Listed are 14 crystals with the half-Heusler structure and their elastic constant C44, elastic constant C12 and transverse speed of sound. The calculations used PBEsol and were carried out in VASP 6.6.1.

| crystal | C44 (GPa) | C12 (GPa) | transverse speed of sound (km/s) |
|---|---|---|---|
| VFeP | 127.89 | 163.96 | 4.380 |
| LiZnP | 59.65 | 37.83 | 3.828 |
| ZrNiSn | 72.11 | 72.95 | 3.162 |
| ZrRuTe | 64.38 | 109.16 | 2.764 |
| PtRhSi | 57.55 | 135.73 | 2.635 |
| CoPtSi | 60.99 | 144.84 | 2.613 |
| TaGaPt | 99.28 | 161.48 | 2.345 |
| NaSrAs | 14.92 | 16.71 | 2.277 |
| YAuSn | 48.09 | 64.51 | 2.204 |
| YbNiSb | 25.79 | 35.00 | 2.010 |
| HfRuSi | 33.31 | 139.40 | 1.949 |
| MnPdSb | 36.49 | 101.53 | 1.788 |
| InPtSn | 33.28 | 84.41 | 1.751 |
| CoNiSi | 17.42 | 167.74 | 1.555 |

Among these crystals, VFeP has the highest elastic constant C44 (127.89 GPa) and NaSrAs the lowest elastic constant C44 (14.92 GPa). In most pairs of crystals, the one with the higher transverse speed of sound also has the higher elastic constant C44. Compare LiZnP with TaGaPt. With 3.828 km/s against 2.345 km/s, LiZnP has the higher transverse speed of sound. Its elastic constant C44, however, is lower, at 59.65 GPa against 99.28 GPa.